Point defects in crystals that contain carbon: defect formation energy and gap between filled and empty levels

This data set lists the defect formation energy and gap between filled and empty levels of 11 point defects in crystals that contain carbon, all calculated with PBE in SIESTA.

```
crystal  crystal structure                                                                defect  defect formation energy (eV)  gap between filled and empty levels (eV)
Na2CO3                C2/m                             O vacancy (site 1 of 2), cell of 35 atoms                         4.703                                     2.956
CaCN2                 R-3m                                      O interstitial, cell of 33 atoms                         0.681                                     2.709
SiSn3C4              P-43m                                      O interstitial, cell of 33 atoms                        −0.561                                     1.230
Si5GeC4                I-4                                          Ge vacancy, cell of 39 atoms                         2.091                                     0.491
HfSiC2                 R3m                   C vacancy (next to 3 Hf and 1 Si), cell of 27 atoms                         1.252                                     0.324
TiSiC2              P6_3mc            Si-on-C antisite (next to 3 Si and 1 Ti), cell of 32 atoms                         2.096                                     0.314
Si2CN4                Aea2                                          Si vacancy, cell of 27 atoms                        11.015                                     0.103
SiC                  I-4m2  C vacancy, −1.2% biaxial strain in the (001) plane, cell of 31 atoms                         3.449                                     0.063
Ru4Ge3C                 R3                            Ru vacancy (site 1 of 2), cell of 31 atoms                         0.734                                     0.000
Si2SnC3               P3m1                             C vacancy (site 4 of 6), cell of 35 atoms                         3.839                                     0.000
Si6SnC               P-42m                                     Cu interstitial, cell of 33 atoms                         0.316                                     0.000
```

Comparing the defect formation energy with the gap between filled and empty levels across the table, no clear pattern appears. Among the crystals, 8 contain silicon. Their mean gap between filled and empty levels is 0.316 eV, compared with 1.888 eV for the others. All defects are treated as neutral. Their energies refer to atoms exchanged with the pure elements.